### Computed electronic permittivity, density and effective electron mass of crystals that contain chlorine

This table gives the electronic permittivity, density and effective electron mass of 8 crystals that contain chlorine. The values come from PBEsol calculations run in the unnamed code. The column with the mean atomic mass comes from the formula alone.

| crystal | structure | electronic relative permittivity | mean atomic mass (u) | density (g/cm³) | electron mass (mₑ) |
|---|---|---|---|---|---|
| Tl2ICl | Amm2 | 6.48 | 142.78 | 7.0 | 0.32 |
| Au2BrCl | I4_1md | 5.73 | 127.32 | 8.1 | 0.17 |
| Cs2Sn2Br5Cl | Pmc2_1 | 4.20 | 93.82 | 4.4 | 0.71 |
| CsTl3Sn2Cl12 | P-4m2 | 3.74 | 78.27 | 4.7 | 0.45 |
| Ba4Cl3F5 | Pm | 2.80 | 62.56 | 4.5 | 0.76 |
| Cs2LiYCl6 | Fm-3m | 3.07 | 57.44 | 3.4 | 1.23 |
| K2AgSbCl6 | Fm-3m | 4.72 | 52.05 | 3.0 | 0.35 |
| RbKAl2Cl8 | Cmmm | 2.97 | 38.51 | 2.5 | 0.48 |

The highest electronic permittivity in the table belongs to Tl2ICl, at 6.48. The lowest belongs to Ba4Cl3F5, at 2.80. As a rule, a higher electronic permittivity comes with a smaller effective electron mass. The trend is clear but not strict. Tl2ICl and Au2BrCl go against this tendency. Tl2ICl has the higher electronic permittivity of the two (6.48 against 5.73). Yet its effective electron mass is larger (0.32 mₑ against 0.17 mₑ).